Point defects in crystals that contain oxygen: maximum atomic spin moment and maximum gap near the Fermi level

Calculations with HSE06@PBE in GPAW supply the maximum atomic spin moment and maximum gap near the Fermi level of 7 point defects in crystals that contain oxygen, and these values make up the table below. It should be mentioned that the crystal structures had been relaxed with PBE before these values were calculated.

| crystal | crystal structure | defect | max. spin moment of an atom (μB) | max. gap near the Fermi level (eV) |
|---|---|---|---|---|
| MgZnW2O8 | P2 | Cl-doped, cell of 24 atoms | 0.617 | 3.1 |
| SiO2 | P6_322 | Si vacancy, cell of 35 atoms | 0.556 | 4.4 |
| ZrO2 | P4_2/nmc | 6.25% N | 0.229 | 3.0 |
| SrAg4PbO4 | C2 | P-doped, cell of 30 atoms | 0.168 | 1.0 |
| BaZrO3 | R-3m | 14.3% Bi, −2% biaxial strain in the (111) plane | 0.204 | 2.0 |
| BaLaGaO4 | P2_12_12_1 | Ge-doped, cell of 28 atoms | 0.145 | 2.7 |
| ZrHfO4 | P-4m2 | Hf vacancy, cell of 23 atoms | 0.418 | 3.2 |

The largest maximum gap near the Fermi level in the table belongs to the Si vacancy in SiO2 (4.4 eV), the smallest to P-doped SrAg4PbO4 (1.0 eV). A general tendency may be observed here: the larger the maximum gap near the Fermi level, the larger, as a rule, the maximum atomic spin moment. The tendency does not hold in every case. Compare the Si vacancy in SiO2 and Cl-doped MgZnW2O8: the former has the larger maximum gap near the Fermi level (4.4 eV against 3.1 eV), but its maximum atomic spin moment is smaller (0.556 μB against 0.617 μB).